# Calculated maximum atomic spin moment, maximum shift of a host atom and defect formation energy of point defects in crystals that contain arsenic

For 11 point defects in crystals that contain arsenic I ran PBE calculations in GPAW. The table shows the resulting maximum atomic spin moment, maximum shift of a host atom and defect formation energy.

| crystal | crystal structure | defect | max. spin moment of an atom (μB) | max. shift of a host atom (Å) | defect formation energy (eV) |
|---|---|---|---|---|---|
| AlInAs2 | P-4m2 | As interstitial, cell of 33 atoms | 0.11 | 1.34 | 2.7 |
| Ga3AlAs4 | Cm | As interstitial, cell of 33 atoms | 0.13 | 1.25 | 3.2 |
| Al3As2P | Cm | As vacancy (site 3 of 4), cell of 35 atoms | 0.05 | 0.51 | 4.0 |
| AlBAs2 | P-4m2 | As vacancy, cell of 31 atoms | 0.06 | 0.50 | 2.4 |
| GeAsSe | – | Ge-on-As antisite, sheet, cell of 24 atoms | 0.15 | 0.27 | 1.0 |
| FeAs2 | Pnnm | Li interstitial, cell of 25 atoms | 0.69 | 0.27 | 1.1 |
| Al4GaAs5 | Imm2 | Al vacancy (site 1 of 2), cell of 29 atoms | 0.10 | 0.26 | 3.9 |
| Al5AsP4 | I-4 | As vacancy, cell of 39 atoms | 0.04 | 0.25 | 4.2 |
| NaMnAs | P4/nmm | As-on-Mn antisite, cell of 24 atoms | 3.48 | 0.23 | 1.7 |
| Al2AsP | P-4m2 | Al-on-As antisite, cell of 32 atoms | 0.19 | 0.17 | 3.8 |
| LiCrAsBr | P3m1 | Cr-on-Li antisite, cell of 36 atoms | 3.45 | 0.13 | 2.3 |

The defect formation energy and the maximum atomic spin moment run against each other fairly well: a higher defect formation energy mostly means a smaller maximum atomic spin moment, with some exceptions. I'd point to the Al-on-As antisite in Al2AsP and the As vacancy in AlBAs2 as one exception. The defect formation energy is 3.8 eV for the Al-on-As antisite in Al2AsP and 2.4 eV for the As vacancy in AlBAs2, while the maximum atomic spin moment is 0.19 μB for the Al-on-As antisite in Al2AsP and 0.06 μB for the As vacancy in AlBAs2, so the maximum atomic spin moment of the Al-on-As antisite in Al2AsP is larger despite its higher defect formation energy. The 7 crystals that contain aluminium have a mean maximum atomic spin moment of 0.10 μB, the others one of 1.94 μB.